For 16 crystals of four elements, the volume per atom, formation energy and Debye temperature were computed with PBEsol using the unnamed code, and the results are collected in the following table.

| crystal | volume per atom (Å³) | formation energy (eV/atom) | elastic Debye temperature (K) |
|---|---|---|---|
| Zn2Sn2Sb3P (C2) | 28.559 | -0.043 | 238 |
| ZnSnSbP (Cc) | 26.247 | -0.083 | 271 |
| ZnSiSbAs (I2_12_12_1) | 24.095 | -0.028 | 310 |
| Ba2ZrTiS6 (Fm-3m) | 23.013 | -1.799 | 354 |
| In2Ag2S3O (Pm) | 19.974 | -0.534 | 245 |
| AmRbO2F2 (R-3m) | 17.035 | -2.768 | 253 |
| CuAuPd4Sn2 (Pmmm) | 15.834 | -0.376 | 232 |
| TiNbAl12W2 (Pmmm) | 15.161 | -0.282 | 554 |
| Ti3WSi2Ge2 (Pmmm) | 14.831 | -0.373 | 392 |
| Ba2CeRuO6 (Fm-3m) | 14.637 | -2.570 | 412 |
| Al4CoNiRu2 (I4/mmm) | 12.410 | -0.649 | 562 |
| BaSrTi2O6 (R3m) | 12.249 | -3.235 | 485 |
| Li3Al2GaO6 (Cm) | 10.309 | -2.294 | 560 |
| NbMo3CN3 (P3m1) | 10.107 | -0.681 | 810 |
| Nb2VCN2 (Amm2) | 10.101 | -0.937 | 780 |
| TiMo3CN3 (P3m1) | 9.812 | -0.779 | 843 |

An inverse relation between Debye temperature and volume per atom is observed: a higher Debye temperature mostly goes with a smaller volume per atom. A counterexample is ZnSnSbP, whose Debye temperature (271 K) is higher than that of CuAuPd4Sn2 (232 K) but whose volume per atom (26.247 Å³) is larger than the value for CuAuPd4Sn2 (15.834 Å³). Of the crystals listed, TiMo3CN3 has the highest Debye temperature, 843 K, and CuAuPd4Sn2 has the lowest Debye temperature, 232 K. Averaged over the 3 crystals that contain carbon, the Debye temperature is 811 K. For the remaining crystals the mean is 374 K.